### Table of effective electron mass, density and minimum optical phonon frequency for crystals of space group C2 that contain phosphorus

For 7 crystals of space group C2 that contain phosphorus, the table gives the effective electron mass, density and minimum optical phonon frequency as calculated with r2SCAN. The calculations were run in the unnamed code.

```
crystal     electron mass (mₑ)  density (g/cm³)  min. optical phonon at Γ (cm⁻¹)
Ga3AsP2O12                 0.6              3.8                             50.1
Cd2Sn2AsP3                 0.1              5.0                             54.7
Cd2Ge2AsP3                 0.1              4.8                             58.9
GaPSe2S2                   0.8              3.6                             61.3
ScPSe2S2                   1.0              3.3                             62.7
Cd2Si2AsP3                 0.3              4.3                             63.7
AlPSe2S2                   0.7              3.1                             65.6
```

In this table, a larger effective electron mass mostly goes along with a lower density. One exception is GaPSe2S2 compared with AlPSe2S2: its effective electron mass is larger, 0.8 mₑ against 0.7 mₑ, but its density of 3.6 g/cm³ is higher than the 3.1 g/cm³ of AlPSe2S2. The density increases at each step of the series Cd2Si2AsP3 4.3 g/cm³, Cd2Ge2AsP3 4.8 g/cm³, Cd2Sn2AsP3 5.0 g/cm³. In this series, one element moves down a group while the rest stay the same.